Calculated effective electron mass and volume per atom of crystals that contain barium

Calculations with PBEsol in GPAW 26.7.0 were carried out for 21 crystals that contain barium. The resulting effective electron mass and volume per atom are summarized in the table. No calculation is required for the mean atomic mass, which is determined by the formula.

<table>
<tr><th>crystal</th><th>structure</th><th>electron mass (mₑ)</th><th>mean atomic mass (u)</th><th>volume per atom (Å³)</th></tr>
<tr><td>Ba3Ta4Pb3S16</td><td>C2/m</td><td>0.909</td><td>87.3</td><td>27.422</td></tr>
<tr><td>BaSrZr2O6</td><td>Pmm2</td><td>0.568</td><td>50.3</td><td>14.331</td></tr>
<tr><td>Ba3Sn2</td><td>P4_32_12</td><td>0.825</td><td>129.9</td><td>38.303</td></tr>
<tr><td>BaLiAs</td><td>P-6m2</td><td>0.117</td><td>73.1</td><td>26.485</td></tr>
<tr><td>BaO2</td><td>I4/mmm</td><td>0.548</td><td>56.4</td><td>16.293</td></tr>
<tr><td>Ba2IBrF2</td><td>P4mm</td><td>0.481</td><td>86.6</td><td>26.701</td></tr>
<tr><td>BaBeTe2</td><td>P3m1</td><td>0.205</td><td>100.4</td><td>35.099</td></tr>
<tr><td>BaTiAl2O6</td><td>I-42m</td><td>1.415</td><td>33.5</td><td>10.560</td></tr>
<tr><td>Ba3MgNb2O9</td><td>P-3m1</td><td>0.717</td><td>51.1</td><td>13.516</td></tr>
<tr><td>Ba2SrSeO6</td><td>Fm-3m</td><td>0.500</td><td>53.7</td><td>14.574</td></tr>
<tr><td>KBaI2Br</td><td>P4/mmm</td><td>0.426</td><td>102.0</td><td>54.649</td></tr>
<tr><td>Ba2IBrF2</td><td>P2_1/m</td><td>0.477</td><td>86.6</td><td>26.436</td></tr>
<tr><td>Ba2HfTiO6</td><td>Amm2</td><td>2.316</td><td>59.7</td><td>13.770</td></tr>
<tr><td>Ba2SnO4</td><td>I4/mmm</td><td>0.375</td><td>65.3</td><td>16.290</td></tr>
<tr><td>Ba2ZrTiO6</td><td>Amm2</td><td>0.661</td><td>51.0</td><td>13.831</td></tr>
<tr><td>BaSrHfSnO6</td><td>I-4</td><td>0.375</td><td>61.8</td><td>13.831</td></tr>
<tr><td>Ba3TiSn2O9</td><td>P4/mmm</td><td>0.252</td><td>56.1</td><td>13.560</td></tr>
<tr><td>Ba2HfTiO6</td><td>Fm-3m</td><td>0.605</td><td>59.7</td><td>13.502</td></tr>
<tr><td>Ba2ZrTiO6</td><td>Pmm2</td><td>0.711</td><td>51.0</td><td>13.760</td></tr>
<tr><td>BaSrZr2O6</td><td>Fm-3m</td><td>0.482</td><td>50.3</td><td>14.324</td></tr>
<tr><td>Ba3Ge2</td><td>P4_32_12</td><td>0.662</td><td>111.5</td><td>33.232</td></tr>
</table>

Crystals with a higher mean atomic mass tend to have a larger volume per atom as well. Counter to the trend, Ba2HfTiO6 (Fm-3m) shows a volume per atom of 13.502 Å³, which is smaller than the 14.331 Å³ found for BaSrZr2O6 (Pmm2), even though Ba2HfTiO6 (Fm-3m) has the higher mean atomic mass (59.7 u against 50.3 u). The largest volume per atom in the table is found for KBaI2Br (54.649 Å³), and the smallest volume per atom for BaTiAl2O6 (10.560 Å³).